The table listed the exciton binding energy and energy of the first bright exciton of 16 crystals of space group R-3, calculated with HSE06+BSE in VASP. Structural relaxation had been carried out earlier with a different method, r2SCAN.

| crystal | binding energy of the lowest direct exciton (eV) | first bright exciton (eV) |
|---|---|---|
| TiZnO3 | 0.43 | 4.4 |
| AgNbO3 | 0.62 | 3.3 |
| CaTiO3 | 0.95 | 4.5 |
| TiZnCl6 | 0.97 | 2.4 |
| LiNbO3 | 1.00 | 4.5 |
| SrTiO3 | 1.04 | 4.4 |
| NaNbO3 | 1.27 | 4.6 |
| KNbO3 | 1.34 | 4.5 |
| KTaO3 | 1.66 | 4.7 |
| TiZnF6 | 2.41 | 4.7 |
| ZrZnF6 | 2.55 | 6.5 |
| HfZnF6 | 2.89 | 7.3 |
| LiAlC2O6 | 2.91 | 5.6 |
| CsAlC2O6 | 2.98 | 5.7 |
| RbAlC2O6 | 3.11 | 5.9 |
| KAlC2O6 | 3.19 | 6.0 |

The crystals with the larger exciton binding energy generally also had the higher energy of the first bright exciton. Compared with ZrZnF6, CsAlC2O6 had a larger exciton binding energy, 2.98 eV against 2.55 eV, but a lower energy of the first bright exciton, 5.7 eV against 6.5 eV, contrary to the tendency.

Averaged over the 3 crystals that contain fluorine, the energy of the first bright exciton was 6.2 eV, and over the rest 4.7 eV. Down the group, the energy of the first bright exciton did not change in one direction throughout: LiNbO3 4.5 eV, NaNbO3 4.6 eV, KNbO3 4.5 eV.